# Table of formation energy and minimum direct gap: crystals that contain sulfur

Calculations with LDA in CP2K 2026.2 give the formation energy and minimum direct gap of the 16 crystals that contain sulfur collected in the table. Unlike the other columns, the mean atomic mass was not calculated but taken from the formula.

| crystal | structure | formation energy (eV/atom) | minimum direct gap (eV) | mean atomic mass (u) |
|---|---|---|---|---|
| Mg3ZnS4 | Cm | -1.295 | 2.7 | 33.32 |
| Sn3SO6 | Cmcm | -1.450 | 2.5 | 48.42 |
| Al2SeS | P6_3mc | -0.845 | 2.2 | 41.25 |
| MgZn2S3 | P3m1 | -1.086 | 2.2 | 41.87 |
| Al2GaInS6 | R3 | -0.962 | 1.7 | 43.09 |
| MoSeS | R3m | -0.892 | 1.7 | 68.99 |
| NaBiS2 | R-3m | -0.823 | 1.4 | 74.02 |
| Al4TeSe2S | P3m1 | -0.655 | 1.3 | 53.19 |
| ZrS2 | P6_3mc | -1.760 | 1.3 | 51.78 |
| CdZnS2 | P-4m2 | -0.788 | 1.3 | 60.48 |
| Zn5TeSe2S2 | I-4m2 | -0.706 | 1.1 | 67.66 |
| Sn2SeS3 | Cm | -0.446 | 1.0 | 68.76 |
| Ga8Se7S | Pm | -0.590 | 0.8 | 71.42 |
| Cd5Se2S3 | I-4m2 | -0.609 | 0.6 | 81.62 |
| Cd3HgS4 | P-4m2 | -0.568 | 0.4 | 83.26 |
| Cd4Te3S | Cm | -0.413 | 0.3 | 108.06 |

The largest minimum direct gap in the table belongs to Mg3ZnS4, at 2.7 eV, and the smallest to Cd4Te3S, at 0.3 eV. By and large, the formation energy falls as the minimum direct gap rises in this table, so that a larger minimum direct gap usually means a lower formation energy. Compare Al2SeS with ZrS2. The minimum direct gap of Al2SeS is 2.2 eV, that of ZrS2 1.3 eV, and yet the formation energy of Al2SeS (-0.845 eV/atom) is higher than that of ZrS2 (-1.760 eV/atom). Averaged over the 4 crystals that contain cadmium, the minimum direct gap is 0.7 eV. Over the remaining crystals it is 1.7 eV.